### The transverse speed of sound, bulk modulus and longitudinal speed of sound of crystals of four elements from calculation

The table lists the calculated transverse speed of sound, bulk modulus and longitudinal speed of sound of 6 crystals of four elements, obtained with WC in GPAW.

| crystal | structure | transverse speed of sound (km/s) | bulk modulus (GPa) | longitudinal speed of sound (km/s) |
|---|---|---|---|---|
| Al2TeSeS | Cc | 2.2 | 26.1 | 3.70 |
| CuSnPF | P4/mmm | 2.6 | 79.2 | 4.79 |
| AlGaB2As4 | P-42m | 3.6 | 96.6 | 6.12 |
| AlB2AsP2 | I-4m2 | 5.1 | 124.2 | 8.41 |
| BaGe2PbO6 | Fm-3m | 3.8 | 171.3 | 6.29 |
| SrGe2PbO6 | Fm-3m | 3.9 | 184.6 | 6.63 |

The crystals with a higher longitudinal speed of sound mostly also have a higher bulk modulus. One exception is AlB2AsP2, whose longitudinal speed of sound (8.41 km/s) is higher than that of BaGe2PbO6 (6.29 km/s) while its bulk modulus (124.2 GPa) is lower than that of BaGe2PbO6 (171.3 GPa). In the table, the highest bulk modulus belongs to SrGe2PbO6 (184.6 GPa) and the lowest bulk modulus to Al2TeSeS (26.1 GPa).